## Computed formation energy, degree of spin polarisation near the Fermi level and volume per atom: crystals that contain bismuth

We calculated the formation energy, degree of spin polarisation near the Fermi level and volume per atom for 10 crystals that contain bismuth and collected the results in the table below. The method was r2SCAN, and the program was VASP.

| crystal | structure | formation energy (eV/atom) | degree of spin polarisation (%) | volume per atom (Å³) |
|---|---|---|---|---|
| InCo4Bi | P-6m2 | 0.49 | 76 | 14.9 |
| Cr3NiBi4 | P-3m1 | 0.10 | 58 | 22.6 |
| Cu3BiO4 | I-42m | -0.72 | 55 | 11.7 |
| NiBiO3 | Imma | -1.16 | 78 | 11.2 |
| CoBiO3 | R3m | -1.17 | 63 | 11.8 |
| BiFeO3 | cubic perovskite | -1.24 | 44 | 11.6 |
| CeCu2BiSe2O2 | P4mm | -1.43 | 97 | 17.5 |
| Cr2TlBiO6 | Pmm2 | -1.64 | 100 | 12.9 |
| AlRuBi2O6 | R-3 | -1.67 | 100 | 11.7 |
| RbV2BiO6 | I-42m | -2.12 | 100 | 11.6 |

Next we compared the formation energy with the degree of spin polarisation near the Fermi level. Crystals with a higher formation energy mostly had a lower degree of spin polarisation near the Fermi level, though not in every case. The trend breaks for InCo4Bi and BiFeO3. Although the formation energy of InCo4Bi is higher (0.49 eV/atom, compared with -1.24 eV/atom for BiFeO3), the degree of spin polarisation near the Fermi level of InCo4Bi is higher (76 %, compared with 44 %).